I've put the energy above the bulk and band gap of 10 sheets that contain tellurium into the table below. The figures come from LDA calculations run in SIESTA 5.4.2.

```
crystal              form  energy above the bulk (J/m²)  band gap (eV)
ScSbTe2S         2 layers                          0.71           0.00
ScGeBiTe4        2 layers                          0.50           0.00
WTeS             4 layers                          0.55           0.00
NiTe             2 layers                          0.65           0.00
TiPtTe2Se2       2 layers                          0.38           0.00
Sb2Te3           3 layers                          0.41           0.27
SnSb2Te2Se2  single layer                          0.40           0.35
Sb2TeSeS     single layer                          0.42           0.93
In2Te5       single layer                          0.29           1.08
WMoTe4       single layer                          0.34           1.18
```

The energy above the bulk ranges from 0.29 J/m² for In2Te5 up to 0.71 J/m² for ScSbTe2S. On the whole, crystals with a higher energy above the bulk have a smaller band gap, though not without exceptions. The trend breaks down for Sb2TeSeS and TiPtTe2Se2. Although Sb2TeSeS has the higher energy above the bulk of the two (0.42 J/m² and 0.38 J/m²), its band gap is larger than that of TiPtTe2Se2 (0.93 eV and 0.00 eV). Averaged over the 3 crystals that contain sulfur, the energy above the bulk is 0.56 J/m². For the others it is 0.42 J/m².